Formation energy and lattice parameter c across a set of crystals of space group C222 that contain carbon

These 6 crystals of space group C222 that contain carbon are listed with their formation energy and lattice parameter c, which we calculated with r2SCAN in the unnamed plane-wave code.

\begin{tabular}{lrr}
\hline
crystal & formation energy (eV/atom) & c (Å) \\
\hline
Sn2Te6C & 0.458 & 7.8517 \\
Sn2Se6C & 0.257 & 7.3332 \\
Sn2CO6 & -1.151 & 6.0208 \\
Ge2CO6 & -1.349 & 5.4842 \\
TiC2O6 & -1.613 & 5.3693 \\
Si2CO6 & -2.237 & 5.2372 \\
\hline
\end{tabular}

The ranking by formation energy and the ranking by lattice parameter c match without exception. Sn2Te6C has the largest lattice parameter c in the table, 7.8517 Å, while Si2CO6 has the smallest, 5.2372 Å. The series Si2CO6 5.2372 Å, Ge2CO6 5.4842 Å, Sn2CO6 6.0208 Å shows the lattice parameter c rising at each step down the group.